Comparing sheets that contain tellurium by mean nearest-neighbour distance and effective hole mass

This step of the workflow collects the mean nearest-neighbour distance and effective hole mass of 6 sheets that contain tellurium, each calculated with PBEsol using VASP.

```
crystal      mean nearest-neighbour distance (Å)  hole mass (mₑ)
PtTeS                                       2.51           0.987
Mo2TeSe3                                    2.55           0.705
Mo4TeSe4S3                                  2.46           0.669
WMo3Te2Se6                                  2.55           0.638
Sc5BiTe7Se2                                 2.80           0.295
PbBi2Te4                                    3.11           0.239
```

The mean nearest-neighbour distance mostly runs against the effective hole mass, so that a larger effective hole mass tends to come with a smaller mean nearest-neighbour distance. Mo4TeSe4S3 and PtTeS are one counterexample. The effective hole mass of PtTeS (0.987 mₑ) is larger than that of Mo4TeSe4S3 (0.669 mₑ), but the mean nearest-neighbour distance of PtTeS (2.51 Å) is larger than that of Mo4TeSe4S3 (2.46 Å). At 0.987 mₑ, the effective hole mass of PtTeS is the largest in this set, while PbBi2Te4 has the smallest effective hole mass, 0.239 mₑ.